This report covers 10 films with (010) faces. Their ionisation energy, band gap and electron affinity were obtained from PBE0@PBE calculations carried out in GPAW and are given in the following table. Before the present calculations, PBE had been used to relax the crystal structures.

```
crystal         crystal structure                    film  ionisation energy (eV)  band gap (eV)  electron affinity (eV)
SiCO4(010)                     Cc                  11.7 Å                  10.146            6.0                    4.12
Zn2CdSe3(010)                Imm2                   6.2 Å                   6.793            3.2                    3.55
Si2P2O(010)                Cmc2_1                  12.7 Å                   5.994            2.5                    3.53
AlGaInAs3(010)               Imm2                   8.3 Å                   5.752            2.4                    3.37
SnPb2SeS2(010)                 Cm                   6.4 Å                   5.107            1.7                    3.36
Cd4SeS3(010)                   Cm                   4.2 Å                   7.122            3.9                    3.23
Al2GaAsP2(010)               Imm2                   3.9 Å                   6.410            3.3                    3.09
Ca2BrF3(010)                    –  8 Å, Br at the surface                   7.195            4.7                    2.54
YTaO4(010)                   P2/c                   5.5 Å                   9.267            7.3                    1.95
MgBe3O4(010)                   Cm                   4.3 Å                   7.532            6.0                    1.54
```

The table shows a tendency for ionisation energy and band gap to increase together, though not without exceptions. One departure from the trend concerns SiCO4(010) and YTaO4(010). With an ionisation energy of 10.146 eV, SiCO4(010) lies above YTaO4(010) at 9.267 eV, but its band gap, 6.0 eV, is smaller than that of YTaO4(010), 7.3 eV. The ionisation energy ranges from 5.107 eV for SnPb2SeS2(010) to 10.146 eV for SiCO4(010). The 4 crystals that contain oxygen have a mean ionisation energy of 8.235 eV, compared with 6.396 eV for the others.